### Log entry: band gaps of crystals of space group P2_1/m

Calculated values, rev-vdW-DF2 in Quantum ESPRESSO 7.5: band gaps for 9 crystals of space group P2_1/m, one row per crystal. Unlike the other columns, the mean atomic mass is not computed but read off the formula.

```
crystal,band gap (eV),mean atomic mass (u)
Pb3SO6,2.81,74.97
Sn2TeSe,0.30,111.00
H6C6Br3N,3.40,20.74
HfTiTeSe3,0.00,98.48
Sn2PbO3,0.65,82.10
ReWS4,0.00,83.05
Pb3TeO6,1.11,84.52
Pb3SeO6,2.14,79.66
WMoTe3Se,0.66,123.59
```

As a rough rule, a larger band gap comes with a lower mean atomic mass in these crystals. I note WMoTe3Se as an exception. Against ReWS4, it has the larger band gap (0.66 eV against 0.00 eV), while its mean atomic mass is higher (123.59 u against 83.05 u). Similar band gap, different mean atomic mass: Sn2PbO3 has 0.65 eV and 82.10 u, WMoTe3Se has 0.66 eV and 123.59 u. I followed one element down its group: Pb3SO6 2.81 eV, Pb3SeO6 2.14 eV, Pb3TeO6 1.11 eV. The band gap falls at every step. Taking only the 4 crystals that contain tellurium, I get a mean band gap of 0.52 eV. The others give 1.80 eV.